**Computed shear modulus, transverse speed of sound, formation energy and volume per atom for crystals that contain chlorine**

The table below lists the shear modulus, transverse speed of sound, formation energy and volume per atom of 8 crystals that contain chlorine, calculated at the SevenNet-l3i5+D3(BJ) level with SevenNet.

| crystal | structure | shear modulus (GPa) | transverse speed of sound (km/s) | formation energy (eV/atom) | volume per atom (Å³) |
|---|---|---|---|---|---|
| Ba3SrCl4F4 | I4mm | 17.97 | 2.025 | −3.421 | 22.641 |
| BaSr3Cl4F4 | I4mm | 22.18 | 2.321 | −3.416 | 20.767 |
| BaSrCl2F2 | Imma | 19.28 | 2.131 | −3.415 | 21.750 |
| Cs3MgCl5 | I4/mcm | 7.44 | 1.528 | −2.115 | 34.729 |
| KCdCClO3 | P-6m2 | 17.38 | 2.220 | −1.556 | 16.605 |
| Na3Ag2Cl5 | C2/m | 11.98 | 1.833 | −1.371 | 21.529 |
| Mg3Bi2S2Cl8 | C2/m | 10.57 | 1.672 | −1.285 | 24.554 |
| YBe2N2Cl | P-6m2 | 52.45 | 3.591 | −1.092 | 11.595 |

The highest shear modulus in the table is found for YBe2N2Cl, at 52.45 GPa, and the lowest for Cs3MgCl5, at 7.44 GPa. A higher shear modulus is mostly found in crystals whose transverse speed of sound is also higher. This trend does not hold for every pair, however. Of KCdCClO3 and Ba3SrCl4F4, KCdCClO3 has the higher transverse speed of sound (2.220 km/s against 2.025 km/s), yet its shear modulus (17.38 GPa) is lower than that of Ba3SrCl4F4 (17.97 GPa).